Table of density and mean nearest-neighbour distance for elemental crystals

The table below lists density and mean nearest-neighbour distance for 12 elemental crystals, all calculated with PBEsol in Quantum ESPRESSO.

```
crystal  structure  density (g/cm³)  mean nearest-neighbour distance (Å)
Si          I4/mmm            2.204                               2.3394
Si             R-3            2.631                               2.3586
Co          I4/mmm            9.266                               2.3980
Pt             bcc           21.416                               2.6985
Al             fcc            2.775                               2.8371
Sn             R-3            6.524                               2.8485
Cd          I4/mmm            8.722                               2.8986
Ge             hcp            6.569                               2.9127
Sb          P4/mmm            7.055                               3.0464
Bi          P4/nmm           10.397                               3.2274
Na            R-3m            1.050                               3.5917
Rb          I4/mmm            1.647                               4.8214
```

Across these crystals, mean nearest-neighbour distances and densities vary without evident connection.